Listed here are 13 sulfur-doped crystals that contain oxygen with their distance to the site's neighbours and maximum gap near the Fermi level, all calculated with r2SCAN using VASP 6.6.1.

<table>
<tr><th>crystal</th><th>crystal structure</th><th>defect</th><th>mean distance to neighbours (Å)</th><th>max. gap near the Fermi level (eV)</th></tr>
<tr><td>CuBiSeO</td><td>P4/nmm</td><td>S-doped, cell of 32 atoms</td><td>2.3633</td><td>0.585</td></tr>
<tr><td>Sr2In2O5</td><td>Ima2</td><td>S-doped, cell of 36 atoms</td><td>2.4590</td><td>1.528</td></tr>
<tr><td>AlAgO2</td><td>P6_3/mmc</td><td>S-doped, cell of 32 atoms</td><td>2.2534</td><td>1.869</td></tr>
<tr><td>NiO</td><td>R-3m</td><td>S-doped, cell of 28 atoms</td><td>2.2187</td><td>1.997</td></tr>
<tr><td>AlCuO2</td><td>P6_3/mmc</td><td>S-doped, cell of 32 atoms</td><td>2.1594</td><td>2.211</td></tr>
<tr><td>AlInO3</td><td>R32</td><td>S-doped, cell of 40 atoms</td><td>2.2767</td><td>2.683</td></tr>
<tr><td>TiGa4O8</td><td>C2/m</td><td>S-doped, cell of 26 atoms</td><td>2.2071</td><td>2.773</td></tr>
<tr><td>Zr2HfTiO8</td><td>I-42m</td><td>S-doped, cell of 24 atoms</td><td>2.4052</td><td>2.837</td></tr>
<tr><td>Na3ClO</td><td>Pm-3m</td><td>S-doped, cell of 40 atoms</td><td>3.0532</td><td>2.846</td></tr>
<tr><td>YCuO2</td><td>R-3m</td><td>S-doped, cell of 52 atoms</td><td>2.0127</td><td>2.940</td></tr>
<tr><td>CaWO4</td><td>I4_1/a</td><td>S-doped, cell of 24 atoms</td><td>2.1991</td><td>3.162</td></tr>
<tr><td>Li3NbO4</td><td>I-43m</td><td>S-doped, cell of 32 atoms</td><td>2.3969</td><td>3.552</td></tr>
<tr><td>Rb2MoO4</td><td>C2/m</td><td>S-doped, cell of 28 atoms</td><td>2.2155</td><td>3.689</td></tr>
</table>

The largest maximum gap near the Fermi level in the table belongs to S-doped Rb2MoO4, at 3.689 eV, and the smallest to S-doped CuBiSeO, at 0.585 eV. Judged from this table, distance to the site's neighbours and maximum gap near the Fermi level are not related in any obvious manner.